## Table of band gaps for crystals that contain fluorine

This table contains 8 crystals that contain fluorine with their band gaps, calculated with PBE+D3 in CP2K. The calculations use structures previously relaxed with PBEsol. Mean atomic masses are obtained from the formulas and are independent of the calculations. Some of these crystals exist only on paper. Calculations of this kind cannot show which of them can be made.

```
crystal             band gap (eV)  mean atomic mass (u)
Zn2AsF (R3m)                 0.00                 56.17
LiAgF4 (P2_1/c)              1.65                 31.80
SnPbOF2 (Pmmn)               2.09                 75.98
Na2CuF4 (P2_1/c)             2.21                 26.50
BiF3 (Pnma)                  5.01                 66.49
BaSrLi2F6 (P4/mmm)           6.79                 35.28
CaLiAlF6 (P312)              7.87                 20.89
LuF3 (P-3c1)                 8.19                 57.99
```

Band gap: maximum 8.19 eV for LuF3, minimum 0.00 eV for Zn2AsF. Across the listed crystals, band gap and mean atomic mass vary without a clear connection.